### Calculated elastic constant C12 and formation energy for crystals that contain silver

This table holds calculated elastic constant C12 and formation energy for 10 crystals that contain silver. The method was PET-MAD-S 1.6, and the program UPET 0.3.1.

```json
[
  {"crystal": "Ag3SI", "structure": "R3", "C12 (GPa)": 34.16, "formation energy (eV/atom)": -0.2296},
  {"crystal": "MgAgAuSn", "structure": "F-43m", "C12 (GPa)": 76.93, "formation energy (eV/atom)": -0.1593},
  {"crystal": "LiIn2Ag2", "structure": "R-3m", "C12 (GPa)": 52.73, "formation energy (eV/atom)": -0.1479},
  {"crystal": "Ag4AsH", "structure": "R-3m", "C12 (GPa)": 91.72, "formation energy (eV/atom)": 0.2698},
  {"crystal": "NaAgF2", "structure": "P3m1", "C12 (GPa)": 40.37, "formation energy (eV/atom)": -2.0643},
  {"crystal": "TiAgIrRu", "structure": "P3m1", "C12 (GPa)": 133.11, "formation energy (eV/atom)": 0.0360},
  {"crystal": "CuAgSn", "structure": "R-3m", "C12 (GPa)": 63.08, "formation energy (eV/atom)": 0.1088},
  {"crystal": "InAg7", "structure": "Fm-3m", "C12 (GPa)": 69.04, "formation energy (eV/atom)": -0.0030},
  {"crystal": "TiCuAgRu", "structure": "I-4m2", "C12 (GPa)": 213.86, "formation energy (eV/atom)": -0.1127},
  {"crystal": "Rb2AgSbI6", "structure": "P4/mmm", "C12 (GPa)": 10.93, "formation energy (eV/atom)": -1.0229}
]
```

Among these crystals the formation energy is highest for Ag4AsH (0.2698 eV/atom) and lowest for NaAgF2 (−2.0643 eV/atom). In general, the elastic constant C12 is higher where the formation energy is higher. One departure from this concerns CuAgSn and TiCuAgRu. Although the formation energy of CuAgSn is higher, at 0.1088 eV/atom against −0.1127 eV/atom, its elastic constant C12 is lower, at 63.08 GPa against 213.86 GPa. These results say nothing about whether every crystal listed can be synthesised. Several exist only on paper.